**Calculated surface energy and mean nearest-neighbour distance of films with (110) faces that contain bromine**

Here are the calculated surface energy and mean nearest-neighbour distance of 8 films with (110) faces that contain bromine. Method: MACE-MPA-0, run in MACE.

```
crystal          crystal structure    film  surface energy (J/m²)  mean nearest-neighbour distance (Å)
CsRbSnBr6(110)               F-43m   3.9 Å                  0.090                               2.8786
RbKIBr(110)                 P4/mmm  13.8 Å                  0.093                               3.5033
Li2BrCl(110)                P4/mmm   5.3 Å                  0.115                               2.5408
Cs2SnI4Br2(110)               Imm2   6.9 Å                  0.036                               3.0347
CdBiS2Br(110)                 C2/m   7.8 Å                  0.222                               2.5986
K6BrCl5(110)                  P2/m   3.9 Å                  0.324                               2.9131
Cs2IBr(110)                 P4/mmm   9.3 Å                  0.152                               3.8029
CuBr(110)              zinc blende  12.1 Å                 −0.049                               2.3936
```

In surface energy, CuBr(110) sits at the bottom with −0.049 J/m². K6BrCl5(110) sits at the top with 0.324 J/m². In this set, the mean nearest-neighbour distance does not follow the surface energy in any clear way.